Below are minimum direct gap and refractive index of 14 crystals that contain barium. They come from PBE calculations run in Quantum ESPRESSO.

| crystal | structure | minimum direct gap (eV) | long-wavelength refractive index |
|---|---|---|---|
| Ba3CdF8 | Pm-3m | 4.637 | 1.6 |
| Ba2HfTiO6 | Fm-3m | 2.429 | 2.3 |
| BaSnF6 | R-3 | 5.573 | 1.4 |
| Ba2YTaO6 | Fm-3m | 3.458 | 2.1 |
| BaZrO3 | cubic perovskite | 3.406 | 2.2 |
| BaClF | P4/nmm | 5.466 | 1.7 |
| Ba2ZrTiO6 | Amm2 | 3.141 | 2.2 |
| BaI2 | fluorite | 3.594 | 1.9 |
| BaBr2 | fluorite | 4.753 | 1.8 |
| BaZrO3 | I4/mcm | 3.172 | 2.2 |
| BaSrTi2O6 | Fm-3m | 1.795 | 2.6 |
| BaSrF4 | P4/mmm | 6.614 | 1.5 |
| BaTi2PbO6 | Amm2 | 2.829 | 2.5 |
| Ba2ZrHfO6 | Fm-3m | 3.390 | 2.2 |

As a tendency, a higher refractive index goes with a smaller minimum direct gap. BaClF and Ba3CdF8 go against the tendency. The refractive index is higher for BaClF, at 1.7 against 1.6. Its minimum direct gap is still larger, at 5.466 eV against 4.637 eV.